For this report I calculated the elastic constant C44, Young's modulus and mean nearest-neighbour distance of 14 crystals of four elements, using PET-OMAD-S in UPET, and the results are gathered in the table below.

| crystal | C44 (GPa) | Young's modulus (GPa) | mean nearest-neighbour distance (Å) |
|---|---|---|---|
| Pb4TeSe2S (P3m1) | 9.4 | 27 | 2.934 |
| Mg4TeSeS2 (R3m) | 11.0 | 38 | 2.513 |
| Al3GaSb2As2 (R3m) | 27.8 | 77 | 2.517 |
| Cd2SiSnP4 (I-4) | 42.6 | 85 | 2.362 |
| NaLiAl2Se4 (P4/mmm) | 29.2 | 86 | 2.605 |
| Sc2Zn2P2C (P-6m2) | 38.6 | 122 | 2.232 |
| Al3Ga2AsN4 (R3m) | 54.1 | 157 | 1.965 |
| Mg6WSeO12 (R-3) | 79.5 | 191 | 1.908 |
| Nb4AlRuC2 (P-3m1) | 69.8 | 243 | 2.324 |
| SrTiB4C4 (P4/m) | 50.8 | 249 | 1.736 |
| Zr3HfAlN3 (P-6m2) | 125.9 | 276 | 2.334 |
| Y2Sc2InN5 (I4/mmm) | 122.1 | 296 | 2.253 |
| ZrSiCN (P4/mmm) | 80.4 | 334 | 2.167 |
| Hf3Nb2CN4 (R-3m) | 186.9 | 380 | 2.212 |

In most cases a higher Young's modulus goes with a smaller mean nearest-neighbour distance. Zr3HfAlN3 and Al3Ga2AsN4 are a case where the tendency fails, since Zr3HfAlN3 has the higher Young's modulus (276 GPa compared with 157 GPa) but a mean nearest-neighbour distance that is larger (2.334 Å compared with 1.965 Å). Of the crystals in the table, Pb4TeSe2S has the largest mean nearest-neighbour distance (2.934 Å) and SrTiB4C4 has the smallest mean nearest-neighbour distance (1.736 Å).